# The minimum direct gaps of crystals of space group Fm-3m

This table holds calculated minimum direct gaps for 11 crystals of space group Fm-3m. The method was AM05, run in VASP. All structures had first been relaxed with r2SCAN. Mean atomic mass depends only on the formula. It is not a result of the calculations. Calculations of this kind do not show whether all these crystals can be made. Some exist only on paper.

| crystal | mean atomic mass (u) | minimum direct gap (eV) |
|---|---|---|
| RbKCa2F6 | 31.87 | 6.501 |
| Rb2KScF6 | 36.90 | 6.687 |
| Rb2KAsF6 | 39.89 | 4.575 |
| K2AgSbF6 | 42.18 | 2.809 |
| LiScAg2Cl6 | 48.03 | 1.666 |
| SrTi2PbO6 | 48.65 | 1.882 |
| K2AgSbCl6 | 52.05 | 2.300 |
| K2SnBr6 | 75.15 | 1.191 |
| K2AgSbBr6 | 78.72 | 1.869 |
| Cs2AgSbBr6 | 97.49 | 1.867 |
| K2AgSbI6 | 106.92 | 1.375 |

Crystals with a higher mean atomic mass mostly have a smaller minimum direct gap. Check K2AgSbCl6 and LiScAg2Cl6 for yourself. K2AgSbCl6 has the higher mean atomic mass (52.05 u, against 48.03 u for LiScAg2Cl6), yet its minimum direct gap (2.300 eV) is larger than that of LiScAg2Cl6 (1.666 eV). One element moves down a group in the series K2AgSbF6 2.809 eV, K2AgSbCl6 2.300 eV, K2AgSbBr6 1.869 eV, K2AgSbI6 1.375 eV. The minimum direct gap goes down every time. The minimum direct gap ranges from 1.191 eV for K2SnBr6 to 6.687 eV for Rb2KScF6.